With PBEsol in ABINIT, we calculate the minimum direct gaps of 11 crystals of three elements and list them below. The structures come from an earlier relaxation with PBE. Unlike the other columns, the mean atomic mass is not a calculated result but follows from the formula.

```
crystal    structure  minimum direct gap (eV)  mean atomic mass (u)
HfSi3O8         P2/m                      1.8                 32.56
Ti3Bi4O12       C2/m                      2.4                 61.66
AlGaF6           R-3                      5.7                 26.34
ScInN2         I-42d                      2.2                 46.95
Zn4CdTe5       I-4m2                      0.8                101.19
SrGa2P2     P6_3/mmc                      0.3                 57.80
B3P2N           P3m1                      0.5                 18.06
SrZrO3          Amm2                      3.7                 45.37
MgZn4O5          R3m                      0.9                 36.58
YTaO4           P2_1                      3.3                 55.64
Sc2GaN3        P-3m1                      2.0                 33.61
```

We find the largest minimum direct gap for AlGaF6, at 5.7 eV, and the smallest minimum direct gap for SrGa2P2, at 0.3 eV. Across the table, the mean atomic mass and the minimum direct gap vary without a clear pattern between them.